# Minimum direct gaps across crystals that contain germanium

The minimum direct gaps below are computed values. We got them with AM05 in VASP, for 9 crystals that contain germanium. One thing to know: the crystal structures came from an earlier relaxation with r2SCAN. The mean atomic mass is here for reference. It's fixed by the formula, not computed.

| crystal | structure | mean atomic mass (u) | minimum direct gap (eV) |
|---|---|---|---|
| Ge3Sn3N8 | R-3m | 49.01 | 1.030 |
| Ge3Sn3N8 | C2 | 49.01 | 0.714 |
| Si2Ge | C2/m | 42.93 | 0.489 |
| Si4Ge5Sn | I-4 | 59.42 | 1.143 |
| Ge2SiN4 | Cc | 32.77 | 2.830 |
| Si3Ge3N8 | C2 | 29.59 | 3.155 |
| HfGeO4 | I4_1/a | 52.52 | 4.423 |
| Zr3Ge3N8 | R-3m | 43.12 | 1.484 |
| GeN2 | Pa-3 | 33.55 | 3.017 |

Which crystal has the largest minimum direct gap? That's HfGeO4, at 4.423 eV. The smallest belongs to Si2Ge, at 0.489 eV. In this set of crystals, the minimum direct gap and the mean atomic mass don't show a clear connection.